**Mean nearest-neighbour distance and lattice parameter b of crystals of space group Pmn2_1 from calculation**

Covered here: 8 crystals of space group Pmn2_1, each with its mean nearest-neighbour distance and lattice parameter b as calculated by AM05 in VASP.

\begin{tabular}{lrr}
\hline
crystal & mean nearest-neighbour distance (Å) & b (Å) \\
\hline
GaInSe2 & 2.52 & 4.7052 \\
TiIrGe2 & 2.51 & 5.5746 \\
TiNiGe2 & 2.45 & 5.7202 \\
ZrNiSi2 & 2.44 & 5.6208 \\
TiCoGe2 & 2.44 & 5.7040 \\
HfNiSi2 & 2.43 & 5.5865 \\
TaNiSi2 & 2.41 & 5.2737 \\
TiNiSi2 & 2.40 & 5.4005 \\
\hline
\end{tabular}

Values of mean nearest-neighbour distance range from 2.40 Å for TiNiSi2 up to 2.52 Å for GaInSe2. Comparing lattice parameter b with mean nearest-neighbour distance across the entries reveals no clear pattern. For TiNiSi2 2.40 Å, ZrNiSi2 2.44 Å, HfNiSi2 2.43 Å, where one element moves down its group, the mean nearest-neighbour distance does not move consistently one way.